### Debye temperature, elastic constant C44 and elastic constant C12 computed for crystals of space group P6/mmm

The following data cover 12 crystals of space group P6/mmm. For each crystal they give the Debye temperature, elastic constant C44 and elastic constant C12, calculated with r2SCAN in GPAW.

```
crystal   elastic Debye temperature (K)  C44 (GPa)  C12 (GPa)
Li2Zn                             340.6        9.8       15.6
SrGa2                             301.4       28.3       28.2
Li2Pt                             264.0       17.1       35.7
ScB2                             1121.3      186.4       45.4
LaAl3Ag2                          367.2       58.6       54.2
HfB2                              723.0      270.9       66.9
LaAl3Pd2                          375.9       58.6       67.1
Zr                                323.7       40.9       71.2
Ti                                502.3       65.0       85.3
VB2                              1149.5      223.6      119.5
NbB2                              871.1      225.3      127.2
WB2                               560.4      142.3      143.5
```

The Debye temperature ranges from 264.0 K for Li2Pt to 1149.5 K for VB2. Where the Debye temperature is higher, the elastic constant C44 is usually higher as well. One exception concerns Li2Zn and SrGa2. Of the two, Li2Zn has the higher Debye temperature, at 340.6 K compared with 301.4 K. Its elastic constant C44 of 9.8 GPa is nevertheless lower than the 28.3 GPa found for SrGa2. A mean Debye temperature of 885.1 K is found for the 5 crystals that contain boron. The other crystals give a mean of 353.6 K.